**Point defects in crystals that contain yttrium: density of states near the Fermi level and change in volume per atom**

The following table collects the density of states near the Fermi level and change in volume per atom for 10 point defects in crystals that contain yttrium. Every entry comes from a calculation with r2SCAN in the unnamed plane-wave code.

| crystal | crystal structure | defect | DOS within 0.4 eV of the Fermi level (states/eV per atom) | change in volume (%) |
|---|---|---|---|---|
| Y8C3N | R-3m | 12.5% Hf | 0.716 | −4.2 |
| YSi3 | I4/mmm | 12.5% Hf | 0.346 | −1.7 |
| Y5Si3 | P6_3/mcm | Zr-doped, cell of 32 atoms | 0.605 | −1.3 |
| YZrN2 | R-3m | Ti-doped, cell of 28 atoms | 0.241 | −1.3 |
| YRh2Ge2 | I4/mmm | 10% Si | 0.449 | −0.7 |
| Y2Ga8Cu | P4/mmm | Al-doped, cell of 33 atoms | 0.326 | 0.0 |
| Y | fcc | La-doped, cell of 27 atoms | 1.627 | 0.4 |
| Y3Pd4 | R-3 | Au-doped, cell of 28 atoms | 0.521 | 0.6 |
| LaY | P3m1 | 12.5% K | 1.480 | 2.1 |
| YC2 | I4/mmm | Ge-doped, cell of 24 atoms | 0.258 | 3.4 |

If we sort the crystals by density of states near the Fermi level, the change in volume per atom values come out in no recognisable order. If we sort by density of states near the Fermi level, La-doped Y comes out on top with 1.627 states/eV per atom and Ti-doped YZrN2 ends up last with 0.241 states/eV per atom.